The table lists the Young's modulus and longitudinal speed of sound of 13 crystals that contain manganese, calculated with PET-OMat-S in UPET.

```json
[
  {"crystal": "NbMnB2", "structure": "Amm2", "Young's modulus (GPa)": 402, "longitudinal speed of sound (km/s)": 8.11},
  {"crystal": "MnFeNi5Pd", "structure": "Pmm2", "Young's modulus (GPa)": 220, "longitudinal speed of sound (km/s)": 5.58},
  {"crystal": "MnCrB8", "structure": "C2/m", "Young's modulus (GPa)": 528, "longitudinal speed of sound (km/s)": 11.40},
  {"crystal": "CaLi3MnP3", "structure": "R-3", "Young's modulus (GPa)": 67, "longitudinal speed of sound (km/s)": 5.81},
  {"crystal": "Mg2MnSe3", "structure": "Immm", "Young's modulus (GPa)": 97, "longitudinal speed of sound (km/s)": 5.07},
  {"crystal": "MnB", "structure": "I4_1/amd", "Young's modulus (GPa)": 395, "longitudinal speed of sound (km/s)": 8.34},
  {"crystal": "MnFeCo", "structure": "Cmme", "Young's modulus (GPa)": 196, "longitudinal speed of sound (km/s)": 5.37},
  {"crystal": "SrMn2O4", "structure": "I4_1/a", "Young's modulus (GPa)": 102, "longitudinal speed of sound (km/s)": 5.67},
  {"crystal": "MnFeNi3Pt3", "structure": "P-4m2", "Young's modulus (GPa)": 220, "longitudinal speed of sound (km/s)": 4.61},
  {"crystal": "MnFe2CoNi6Pd6", "structure": "I4mm", "Young's modulus (GPa)": 185, "longitudinal speed of sound (km/s)": 4.78},
  {"crystal": "MnFeNi2", "structure": "I4/mmm", "Young's modulus (GPa)": 170, "longitudinal speed of sound (km/s)": 4.75},
  {"crystal": "MnFeB", "structure": "P4/mbm", "Young's modulus (GPa)": 311, "longitudinal speed of sound (km/s)": 6.75},
  {"crystal": "Mn2Fe3Co", "structure": "P3m1", "Young's modulus (GPa)": 283, "longitudinal speed of sound (km/s)": 5.98}
]
```

The Young's modulus ranges from 67 GPa for CaLi3MnP3 to 528 GPa for MnCrB8. On the whole, the Young's modulus and the longitudinal speed of sound rise together: where the Young's modulus is higher, the longitudinal speed of sound is mostly higher too. Not every pair follows the tendency. MnFeNi3Pt3 has the higher Young's modulus (220 GPa, compared with 67 GPa for CaLi3MnP3), yet its longitudinal speed of sound is lower (4.61 km/s, compared with 5.81 km/s). The 4 crystals that contain boron have a mean Young's modulus of 409 GPa. For the others, the mean is 171 GPa.